Calculated maximum gap near the Fermi level and distance to the site's neighbours of point defects in crystals that contain oxygen

The following table gives calculated maximum gap near the Fermi level and distance to the site's neighbours for 12 point defects in crystals that contain oxygen. The calculations used PBEsol as implemented in VASP.

| crystal | crystal structure | defect | max. gap near the Fermi level (eV) | mean distance to neighbours (Å) |
|---|---|---|---|---|
| Zr2N2O | Immm | 25% V, +3% biaxial strain in the (100) plane | 0.65 | 1.99 |
| Ta3VO10 | Amm2 | 5% N | 0.70 | 1.95 |
| Bi2S2O | – | Zn-doped, sheet, cell of 20 atoms | 0.86 | 2.08 |
| MgCdO2 | P-4m2 | Al-doped, cell of 32 atoms | 0.95 | 1.80 |
| LaTiNO2 | I2_12_12_1 | 12.5% Cl | 1.32 | 2.32 |
| Ba2LiInO4 | P4/mmm | 25% La | 1.51 | 2.71 |
| GaInO3 | R3c | Cd-doped, cell of 40 atoms | 1.52 | 2.26 |
| SiGe2SnO8 | C2/m | 4.17% Cl | 1.53 | 2.31 |
| YAuO2 | P6_3/mmc | Al-doped, cell of 32 atoms | 1.77 | 1.99 |
| Mg3ZnO4 | Cm | 6.25% F | 1.88 | 2.20 |
| SrTiO3 | cubic perovskite | Nb-doped, cell of 40 atoms | 1.90 | 1.96 |
| ZrHfO4 | P-4m2 | Sc-doped, cell of 24 atoms | 4.10 | 2.10 |

Ba2LiInO4 with 25% La shows the largest distance to the site's neighbours in the table (2.71 Å), while Al-doped MgCdO2 shows the smallest distance to the site's neighbours (1.80 Å). Across the table, the distance to the site's neighbours and the maximum gap near the Fermi level vary without a recognizable connection. A close match in distance to the site's neighbours between Zn-doped Bi2S2O (2.08 Å) and Sc-doped ZrHfO4 (2.10 Å) does not extend to the maximum gap near the Fermi level, which is 0.86 eV and 4.10 eV respectively.